## Distance to the site's neighbours and substitution energy of point defects in crystals that contain aluminium

Below you find the distance to the site's neighbours and substitution energy of 16 point defects in crystals that contain aluminium. None of these values were measured. They were calculated with MACE-MPA-0 in MACE 0.3.16.

| crystal | crystal structure | defect | mean distance to neighbours (Å) | substitution energy (eV) |
|---|---|---|---|---|
| AlGa5P3N3 | P3m1 | Si-doped, cell of 36 atoms | 2.467 | 2.11 |
| Al2AsP | R3m | Ge-doped, cell of 28 atoms | 2.439 | 1.44 |
| Sc2Al | P6_3/mmc | Si-doped, cell of 36 atoms | 3.050 | -0.55 |
| Al3NiCuPt | R3m | Au-doped, cell of 24 atoms | 2.835 | -0.25 |
| TaAlRu2 | P4/mmm | Mo-doped, cell of 32 atoms | 2.693 | 1.24 |
| Al5Cu | P-3m1 | Ag-doped, cell of 24 atoms | 2.777 | 0.23 |
| AlPt3 | Cu3Au type | Sn-doped, cell of 32 atoms | 2.840 | 1.24 |
| AlIn2N3 | P3m1 | O-doped, cell of 36 atoms | 2.237 | -2.77 |
| AlAgTe2 | I-42d | Sn-doped, cell of 32 atoms | 2.729 | 1.55 |
| Al3Ga3SbAs5 | P3m1 | Sn-doped, cell of 48 atoms | 2.651 | 0.94 |
| AlAg | P3m1 | Pb-doped, cell of 32 atoms | 3.013 | 0.30 |
| Ga3AlAs4 | P3m1 | Si-doped, cell of 32 atoms | 2.433 | 1.04 |
| TiAl | P4/mmm | Pb-doped, cell of 32 atoms | 2.923 | 1.35 |
| AlAgO2 | R-3m | S-doped, cell of 52 atoms | 2.264 | 3.59 |
| AlNi | CsCl type | In-doped, cell of 32 atoms | 2.687 | 3.35 |
| Al4Bi2O9 | Pbam | Ti-doped, cell of 30 atoms | 1.931 | -3.00 |

Does the distance to the site's neighbours depend on the substitution energy here? The table gives no clear sign of it. Which crystal has the highest substitution energy? The answer is S-doped AlAgO2, with 3.59 eV. The lowest substitution energy is found for Ti-doped Al4Bi2O9, with -3.00 eV.

Each defect is neutral. Any atom that is added or removed is exchanged with its pure element.